For 11 crystals that contain aluminium I calculated the bulk modulus, longitudinal speed of sound and Young's modulus with MACE-MPA-0, using MACE 0.3.16, and collected the results below. Calculations like these don't tell us whether all of these crystals can actually be made. Some of them exist only on paper.

\begin{tabular}{lrrr}
\hline
crystal & bulk modulus (GPa) & longitudinal speed of sound (km/s) & Young's modulus (GPa) \\
\hline
Al2GaSbP2 (P3m1) & 73.95 & 5.7 & 89.30 \\
Zn4AlInO7 (P6\_3/mmc) & 143.90 & 6.2 & 134.82 \\
Al6As3P2N (P3m1) & 85.23 & 6.2 & 74.79 \\
Al3CoNi (Imm2) & 124.23 & 6.3 & 141.92 \\
AlNiRu (P3m1) & 200.66 & 6.3 & 227.04 \\
GdAl2GaO6 (Cm) & 142.91 & 6.4 & 142.19 \\
TiAl2Ru3 (P-3m1) & 205.84 & 6.7 & 294.97 \\
Al3BiO6 (R3) & 170.88 & 6.7 & 215.49 \\
AlP (rock salt) & 96.44 & 7.5 & 130.84 \\
ScAl2Ga5O12 (R3) & 200.94 & 7.8 & 239.44 \\
Al3InO6 (R3) & 202.41 & 8.3 & 277.25 \\
\hline
\end{tabular}

Of all the crystals here, Al6As3P2N has the lowest Young's modulus, 74.79 GPa, and TiAl2Ru3 the highest, 294.97 GPa. On the whole, bulk modulus goes up with Young's modulus: where the Young's modulus is higher, the bulk modulus tends to be higher too. Al2GaSbP2 and Al6As3P2N go against this. Al2GaSbP2 has the higher Young's modulus of the two (89.30 GPa against 74.79 GPa), yet its bulk modulus is lower: 73.95 GPa against 85.23 GPa. 3 of the crystals contain phosphorus. Their Young's modulus averages 98.31 GPa, while the others come to 209.14 GPa.